# Minimum direct gaps in a set of crystals that contain silver

For 16 crystals that contain silver we calculated the minimum direct gaps with HSE06@PBE, using GPAW, and the results are collected in the following table. The crystal structures had been relaxed with PBE before these calculations. Note for the mean atomic mass: it comes from the formula alone, not from the calculations.

```
crystal,structure,minimum direct gap (eV),mean atomic mass (u)
SrAg4PbO4,C2,3.06,79
AgIO4,I-42m,2.90,50
LiAgF2,Pmn2_1,3.40,38
GaAgTe2,I-42d,0.91,108
AgBO2,I-42d,3.19,38
AgBS2,R3m,1.49,46
LiAgF2,I-42d,3.19,38
SrAgSeCl,P4/nmm,1.97,77
NaAgPdH4,I-4m2,1.99,34
Li2AgH3,C2/m,1.84,21
TlAgI2,P4/mmm,2.20,142
Sr2GaAgO4,P4/mmm,3.26,52
YAgS2,R-3m,3.53,65
KAgN2O4,Cm,3.91,30
LiAg3Cl4,C2/m,2.95,59
Ag2BrCl,P4/nmm,3.65,83
```

Sorting by minimum direct gap leaves the mean atomic mass without a clear pattern. The mean minimum direct gap is 3.26 eV for the 5 crystals that contain oxygen and 2.47 eV for those that do not. The minimum direct gap spans from 0.91 eV for GaAgTe2 to 3.91 eV for KAgN2O4.